**Elastic constant C11, elastic constant C33, elastic constant C13 and elastic constant C12 of crystals that contain nitrogen**

The table below lists the elastic constant C11, elastic constant C33, elastic constant C13 and elastic constant C12 of 8 crystals that contain nitrogen, as calculated with revPBE+D3(BJ) in SIESTA 5.4.2.

\begin{tabular}{lrrrrr}
\hline
crystal & structure & C11 (GPa) & C33 (GPa) & C13 (GPa) & C12 (GPa) \\
\hline
ZnSiN2 & P3m1 & 308.8 & 410.0 & 86 & 120.5 \\
ZnSiN2 & R3m & 341.9 & 392.2 & 96 & 123.3 \\
ZnGeN2 & P3m1 & 236.9 & 300.6 & 68 & 109.5 \\
MgGeN2 & R3m & 245.9 & 297.4 & 54 & 88.8 \\
Sn3N4 & P6\_3/m & 95.4 & 234.3 & 63 & 138.8 \\
MgSnN2 & R3m & 211.1 & 222.9 & 57 & 86.7 \\
ZnSnN2 & P3m1 & 205.8 & 217.2 & 75 & 104.2 \\
H4NF & P6\_3mc & 41.6 & 39.0 & 28 & 31.6 \\
\hline
\end{tabular}

Of the crystals listed, ZnSiN2 (R3m) has the highest elastic constant C13, at 96 GPa, and H4NF the lowest, at 28 GPa. Crystals with a higher elastic constant C13 mostly have a higher elastic constant C12 as well. This does not hold for ZnSiN2 (P3m1) and Sn3N4. The elastic constant C13 of ZnSiN2 (P3m1) is higher (86 GPa against 63 GPa), but its elastic constant C12 is lower (120.5 GPa against 138.8 GPa). Along ZnSiN2 (P3m1) 86 GPa, ZnGeN2 68 GPa, ZnSnN2 75 GPa, where only one element moves down its group, the elastic constant C13 does not follow a single direction.